Calculated values of the volume per atom, density and band gap for 10 crystals that contain cadmium are summarized below. The calculations used PBE as implemented in Quantum ESPRESSO.

```
crystal               volume per atom (Å³)  density (g/cm³)  band gap (eV)
CdAg (R-3m)                           19.3              9.5           0.00
CdHg3Te3S (Pmm2)                      34.2              6.9           0.00
MgZn3Cd2O6 (P31m)                     13.7              5.5           0.69
LiCd (P4/mmm)                         18.4              5.4           0.00
ZnCd3Se2S2 (Fmm2)                     26.2              4.9           0.79
ZnCdSeS (I2_12_12_1)                  24.6              4.9           1.00
MgCdO2 (P3m1)                         14.5              4.8           0.86
Zn2CdS3 (P3m1)                        22.0              4.3           1.38
Cs2CdHgCl6 (Fm-3m)                    30.9              4.3           0.42
KScCd2F8 (Cm)                         19.5              3.3           3.62
```

The density ranges from 3.3 g/cm³ for KScCd2F8 to 9.5 g/cm³ for CdAg. As a rule, though not without exceptions, the crystals with the larger band gaps show the lower densities. Compared with Cs2CdHgCl6, ZnCdSeS has a larger band gap (1.00 eV versus 0.42 eV) but a density that is higher (4.9 g/cm³ versus 4.3 g/cm³), contrary to the general tendency.